All values of basal-plane Drude plasma energy and elastic constant C44 in the table refer to 13 crystals of four elements and were computed with the unnamed code at the PBEsol level.

| crystal | structure | basal-plane Drude plasma energy (eV) | C44 (GPa) |
|---|---|---|---|
| HfTa2CN2 | P3m1 | 8.25 | 234.12 |
| TaWMoP3 | P3m1 | 4.22 | 199.93 |
| Zr2VCN2 | P3m1 | 4.48 | 195.37 |
| Ta2Mo2CN | I-4m2 | 4.26 | 137.03 |
| ZrVWC2 | R3m | 4.18 | 126.34 |
| HfTiCO | P4/mmm | 6.88 | 112.51 |
| ZrHfCO | P4/mmm | 6.83 | 99.54 |
| NbCuRhRu | P4mm | 4.31 | 95.97 |
| ZrHfAsC | P4/mmm | 5.50 | 73.53 |
| ZrHfSiC | P4/mmm | 3.15 | 65.95 |
| AgIrRuMo | P3m1 | 6.83 | 65.13 |
| TiGaAgRu | I-4m2 | 4.65 | 63.66 |
| HfTiAsC | P3m1 | 4.39 | 32.92 |

No systematic connection between the elastic constant C44 and the basal-plane Drude plasma energy is apparent in these data. Although ZrHfSiC and AgIrRuMo have nearly the same elastic constant C44 (65.95 GPa and 65.13 GPa), their basal-plane Drude plasma energies differ clearly, at 3.15 eV and 6.83 eV.